# The outward shift of the neighbours and maximum shift of a host atom of point defects in crystals that contain palladium

The following table gives the calculated outward shift of the neighbours and maximum shift of a host atom of 8 point defects in crystals that contain palladium. The calculations were carried out with EAM in LAMMPS.

```
crystal,crystal structure,defect,mean outward shift of neighbours (Å),max. shift of a host atom (Å)
FeNi2Pd,P4/mmm,"Ni-on-Fe antisite, cell of 32 atoms",0.00,0.01
Au2Pd,I4/mmm,"Au vacancy, cell of 26 atoms",-0.03,0.03
Fe12PdPt3,I4/mmm,"Pt vacancy (site 1 of 2), cell of 31 atoms",-0.05,0.07
CoNi3Pd4,R-3m,"Pd-on-Co antisite, cell of 32 atoms",0.04,0.04
AuPd3,Cu3Au type,"Pd vacancy, cell of 31 atoms",-0.04,0.04
Pd,fcc,"Pd vacancy, cell of 26 atoms",-0.03,0.03
CoNiPd,P3m1,"Pd vacancy, cell of 26 atoms",-0.04,0.05
Au3Pd,I4/mmm,"Au vacancy (site 1 of 2), cell of 31 atoms",-0.04,0.05
```

The values of the maximum shift of a host atom extend from 0.01 Å, obtained for the Ni-on-Fe antisite in FeNi2Pd, up to 0.07 Å, obtained for the Pt vacancy in Fe12PdPt3. As a rule, though not without exceptions, the crystals with the larger maximum shifts of a host atom are those with the smaller outward shifts of the neighbours. The tendency does not hold for the Pd-on-Co antisite in CoNi3Pd4 and the Au vacancy in Au2Pd. Here the Pd-on-Co antisite in CoNi3Pd4 has the larger maximum shift of a host atom (0.04 Å, against 0.03 Å for the Au vacancy in Au2Pd), but its outward shift of the neighbours, 0.04 Å, is larger than the -0.03 Å found for the Au vacancy in Au2Pd.